# Computed distance to the site's neighbours and change in volume per atom for a set of point defects in crystals that contain nitrogen

This table collects the distance to the site's neighbours and change in volume per atom of 8 point defects in crystals that contain nitrogen. The values come from PET-MAD-S 1.6 calculations carried out in UPET.

```
crystal	crystal structure	defect	mean distance to neighbours (Å)	change in volume (%)
YIn3N4	Pm-3m	C-doped, cell of 32 atoms	2.3585	0.65
TaMoN	P4/nmm	O-doped, cell of 24 atoms	2.2661	0.20
Mg2PN3	Cmc2_1	8.33% As	1.7801	0.89
Ca2N	R-3m	25% C	2.4754	5.87
WN	WC type	12.5% Mo	2.2069	-0.12
Zn2PN3	Cmc2_1	25% Sb	1.9668	5.98
TaNbN2	Imm2	20% Zr	2.2801	1.22
ZrNbCN	R3m	14.3% B	2.2760	0.58
```

No clear relation between change in volume per atom and distance to the site's neighbours is apparent in this table. The change in volume per atom ranges from -0.12 % for WN with 12.5% Mo to 5.98 % for Zn2PN3 with 25% Sb. The change in volume per atom hardly separates Ca2N with 25% C (5.87 %) from Zn2PN3 with 25% Sb (5.98 %). Their distances to the site's neighbours, 2.4754 Å and 1.9668 Å, differ distinctly.